### Density of states near the Fermi level and work function across films with (010) faces that contain silicon

Here you will find 14 films with (010) faces that contain silicon, each with its density of states near the Fermi level and work function as calculated in VASP at the r2SCAN+rVV10 level. Before these calculations, all structures had been relaxed with PBEsol.

```
crystal	crystal structure	film	DOS within 0.2 eV of the Fermi level (states/eV per atom)	work function (eV)
TiNbSi4(010)	P2_1/m	7.1 Å	0.38	4.479
NbWSi2Ge2(010)	Cm	9.8 Å	0.47	4.667
PdIrSi2(010)	Pmn2_1	10.8 Å	0.52	5.053
ZrIr2MoSi2(010)	Pmc2_1	21.7 Å	0.52	3.948
Ni2SiGe(010)	Pmc2_1	5.6 Å	0.61	4.450
HfTiSi2(010)	–	8 Å, Hf at the surface	0.64	3.619
TiTaSi2(010)	–	8 Å, Ta at the surface	0.65	3.942
VW2Si6(010)	Immm	7.8 Å	0.72	4.526
TiSi(010)	–	8 Å, Ti at the surface	0.73	3.637
TiNbSi2(010)	–	8 Å, Nb at the surface	0.75	3.843
TaWMo2Si8(010)	Cmm2	3.9 Å	1.01	4.542
WMo3Si8(010)	Immm	3.9 Å	1.02	4.514
WMoSi4(010)	Cmmm	3.9 Å	1.05	4.554
VWSi4(010)	Cmmm	3.9 Å	1.12	4.465
```

PdIrSi2(010) has the largest work function in the table, at 5.053 eV, and HfTiSi2(010) the smallest, at 3.619 eV. The density of states near the Fermi level does not follow the work function in any clear way here. Ni2SiGe(010) and VWSi4(010) have nearly the same work function (4.450 eV and 4.465 eV) but clearly different densities of states near the Fermi level (0.61 states/eV per atom and 1.12 states/eV per atom). Averaged over the 5 crystals that contain titanium, the work function is 3.904 eV. For the rest it is 4.524 eV.